**Substitution energy and maximum gap near the Fermi level computed for a set of point defects in crystals that contain gallium**

We ran r2SCAN calculations in VASP 6.6.1 on 9 point defects in crystals that contain gallium and collected their substitution energy and maximum gap near the Fermi level in the table below.

```
crystal	crystal structure	defect	substitution energy (eV)	max. gap near the Fermi level (eV)
Sc2GaInO6	R3	Si-doped, cell of 40 atoms	0.3	3.631
Ga2InN3	P6_3mc	Mg-doped, cell of 36 atoms	0.7	1.096
GaAl3N4	Cm	Si-doped, cell of 32 atoms	1.5	4.191
Sc2GaIn2N5	Cm	S-doped, cell of 30 atoms	1.7	1.875
Ga2HgSe4	I-4	Sb-doped, cell of 35 atoms	1.8	0.630
GaAlAs2	Cm	Si-doped, cell of 36 atoms	1.9	1.627
ScAlGa4N6	Cm	C-doped, cell of 36 atoms	4.3	1.316
GaN	wurtzite	As-doped, cell of 36 atoms	4.4	1.280
AlGa2InO6	R3	Sn-doped, cell of 40 atoms	5.8	2.894
```

Of all the entries, Sn-doped AlGa2InO6 has the highest substitution energy, at 5.8 eV, and Si-doped Sc2GaInO6 has the lowest, at 0.3 eV. Knowing the maximum gap near the Fermi level of a crystal here does not tell you much about its substitution energy.

The defects are neutral, and their energies are for atoms exchanged with the pure elements.